Using VASP at the PBE+D3(BJ) level, we computed the band gap, ionisation energy and electron affinity of 9 films with (001) faces. The table collects these results. Each crystal structure was first relaxed with PBEsol, and the calculations started from these geometries.

```
crystal       crystal structure              film  band gap (eV)  ionisation energy (eV)  electron affinity (eV)
KClO4(001)                 Pnma             7.3 Å          5.644                     7.5                   1.879
KCl(001)              rock salt             6.2 Å          4.986                     6.2                   1.242
SiO2(001)              P4_12_12             8.8 Å          3.591                     8.1                   4.502
SiGeO4(001)                  C2            19.0 Å          2.818                     8.3                   5.435
SrMgO2(001)                Pnma             5.4 Å          2.653                     5.5                   2.798
Na3PS4(001)               I-43m            10.4 Å          2.508                     5.8                   3.254
Ge(001)                 diamond  10.0 Å, H-capped          1.113                     4.7                   3.586
Na3AlP2(001)               Ibam             6.7 Å          0.957                     4.0                   3.047
Ca3AsN(001)                Pnma            13.3 Å          0.478                     2.0                   1.520
```

Compare the ionisation energy with the band gap: where one is higher, the other is usually larger too. Compare SiGeO4(001) with KClO4(001). Although SiGeO4(001) has the higher ionisation energy of the two (8.3 eV against 7.5 eV), its band gap of 2.818 eV is smaller than the 5.644 eV of KClO4(001). Averaged over the 4 crystals that contain oxygen, the band gap is 3.676 eV. For the remaining crystals the average is 2.008 eV. No crystal in the table exceeds KClO4(001) in band gap (5.644 eV), and none falls below Ca3AsN(001) (0.478 eV).